A table of effective electron mass, lattice parameter a and density for crystals of space group Fm-3m that contain oxygen

Using VASP 6.6.1 with AM05, the effective electron mass, lattice parameter a and density were calculated for 9 crystals of space group Fm-3m that contain oxygen. The table below shows what came out. The mean atomic mass in the table comes from the formula of each crystal, not from the calculations.

| crystal | electron mass (mₑ) | mean atomic mass (u) | a (Å) | density (g/cm³) |
|---|---|---|---|---|
| HfTiGe2O6 | 0.3 | 47 | 7.90 | 6.3 |
| TaAlGe2O6 | 0.3 | 45 | 7.66 | 6.7 |
| ScTaGe2O6 | 0.3 | 47 | 7.98 | 6.1 |
| Mg2HfTiO6 | 0.3 | 37 | 7.84 | 5.1 |
| ScPb2SbO6 | 0.3 | 68 | 8.08 | 8.5 |
| ScPb2BiO6 | 0.4 | 76 | 8.27 | 9.0 |
| ZnWPb2O6 | 1.3 | 76 | 7.97 | 10.0 |
| Ba2ZnWO6 | 1.4 | 62 | 8.10 | 7.7 |
| Sr2ZnWO6 | 1.6 | 52 | 7.95 | 6.9 |

- The lattice parameter a spans a range from 7.66 Å for TaAlGe2O6 up to 8.27 Å for ScPb2BiO6. These are the smallest and largest values in the table.
- The mean atomic mass and the lattice parameter a tend to go together here. In most cases, a crystal whose mean atomic mass is higher also has a lattice parameter a that is larger, although there can be exceptions.
- We can see an exception when we compare ZnWPb2O6 with Ba2ZnWO6. ZnWPb2O6 has the higher mean atomic mass (76 u against 62 u), and yet its lattice parameter a of 7.97 Å is smaller than the 8.10 Å of Ba2ZnWO6.
- If we pick out the 3 crystals that contain scandium, their mean lattice parameter a comes to 8.11 Å. The others have a mean lattice parameter a of 7.90 Å.

Calculations of this kind do not tell us whether all of these crystals can actually be made. Some of them exist only on paper.